Calculated shear modulus and longitudinal speed of sound of crystals that contain germanium

The table below lists the shear modulus and longitudinal speed of sound of 14 crystals that contain germanium, all calculated with SevenNet-0 in SevenNet.

| crystal | shear modulus (GPa) | longitudinal speed of sound (km/s) |
|---|---|---|
| TiRu2GeO8 (Immm) | 68.40 | 7.267 |
| Na8GeSnO6 (P1) | 16.89 | 4.254 |
| Hf2SiGeO8 (C2/m) | 113.65 | 7.078 |
| TaCo6Ge6 (P6/mmm) | 41.66 | 4.999 |
| Ba3Cd3SiGe2 (R32) | 14.89 | 3.363 |
| MgZnSiGeO6 (R3) | 71.80 | 7.338 |
| Ti2TaPd3Si2Ge (Pm) | 39.27 | 4.961 |
| W2MoSi5Ge (Cm) | 59.22 | 5.617 |
| Si3Ge4Pb (Amm2) | 9.21 | 3.573 |
| Si3GeN4O2 (P1) | 78.46 | 8.298 |
| SiGe3N4O2 (P1) | 59.98 | 6.364 |
| Co3Pd3Si2Ge (P-6) | 50.28 | 5.315 |
| GeSn3TeS7 (R3m) | 16.36 | 3.573 |
| Mg3In2GeO8 (Cm) | 52.21 | 6.413 |

There is a rough trend in the table: a higher shear modulus mostly comes with a higher longitudinal speed of sound. For Hf2SiGeO8 and MgZnSiGeO6 the rule breaks down. The shear modulus is 113.65 GPa for Hf2SiGeO8 and 71.80 GPa for MgZnSiGeO6, while the longitudinal speed of sound is 7.078 km/s for Hf2SiGeO8 and 7.338 km/s for MgZnSiGeO6, so the longitudinal speed of sound of Hf2SiGeO8 is lower. If we take only the 7 crystals that contain oxygen, the longitudinal speed of sound averages 6.716 km/s. Over the remaining crystals it averages 4.486 km/s. The highest longitudinal speed of sound belongs to Si3GeN4O2, with 8.298 km/s, and the lowest longitudinal speed of sound to Ba3Cd3SiGe2, with 3.363 km/s.